**Density, mean nearest-neighbour distance and formation energy in a set of crystals of three elements**

This table reports calculated density, mean nearest-neighbour distance and formation energy for 10 crystals of three elements. The calculations were made with vdW-DF-C09 in SIESTA 5.4.2. The mean atomic mass is fixed by the formula of each crystal and is therefore not a calculated result.

```
crystal	density (g/cm³)	mean nearest-neighbour distance (Å)	formation energy (eV/atom)	mean atomic mass (u)
Ga2Ge2Se5 (P-3m1)	5.695	2.662	-0.413	76
GeSb2Se4 (R-3m)	6.100	2.801	-0.090	90
Al3Ni2Rh (P4/mmm)	6.707	2.514	-0.784	50
LuAsS4 (I4_1/amd)	4.431	2.343	-0.898	63
W2SeS3 (P3m1)	8.409	2.452	-1.018	90
Pb3Te2Se (P-3m1)	8.177	3.164	-0.468	159
AgIO4 (I-42m)	5.394	1.955	0.026	50
ZrNb7N8 (Pmmm)	8.222	2.194	-1.561	53
BaPd2P2 (P4/mmm)	6.884	2.643	-0.868	82
Ga2Ge2Te5 (P-3m1)	6.349	2.847	-0.182	103
```

Of the crystals in the table, Pb3Te2Se has the largest mean nearest-neighbour distance (3.164 Å) and AgIO4 the smallest (1.955 Å). As a tendency, the mean atomic mass and the mean nearest-neighbour distance rise together: the crystals whose mean atomic mass is higher are mostly those whose mean nearest-neighbour distance is larger. Compared with Ga2Ge2Se5, W2SeS3 has a higher mean atomic mass, 90 u against 76 u. Its mean nearest-neighbour distance, however, is smaller: 2.452 Å for W2SeS3 and 2.662 Å for Ga2Ge2Se5.